## Crystals that contain oxygen: band gaps

Calculations with r2SCAN in the unnamed code gave the band gaps of 14 crystals that contain oxygen, which are collected in the table. The column for mean atomic mass is obtained from the formula of each crystal and not from the calculations.

| crystal | band gap (eV) | mean atomic mass (u) |
|---|---|---|
| SnO2 (I4_1/amd) | 2.3 | 50 |
| EuO (rock salt) | 0.0 | 84 |
| CdO2 (Pa-3) | 1.9 | 48 |
| Sn3O (Cu3Au type) | 0.0 | 93 |
| AgNO3 (R3c) | 2.2 | 34 |
| B2O3 (P3_121) | 7.3 | 14 |
| Zr3O (P6_322) | 0.0 | 72 |
| Al2SiO5 (Pnnm) | 5.7 | 20 |
| CaFeSi2O6 (C2/c) | 0.8 | 25 |
| SiO2 (Ia-3) | 6.6 | 20 |
| CuWO4 (P-1) | 0.0 | 52 |
| SrZrO3 (cubic perovskite) | 3.9 | 45 |
| Al3O2 (P-3m1) | 0.0 | 23 |
| SnO2 (Pbcn) | 2.1 | 50 |

The mean band gap is 4.4 eV among the 3 crystals that contain silicon and 1.8 eV among the remainder. The data indicate that a lower mean atomic mass is usually found alongside a larger band gap. An exception is found in SnO2 (I4_1/amd) and Al3O2: the band gap of SnO2 (I4_1/amd) is larger (2.3 eV against 0.0 eV), but its mean atomic mass of 50 u is higher than the 23 u of Al3O2.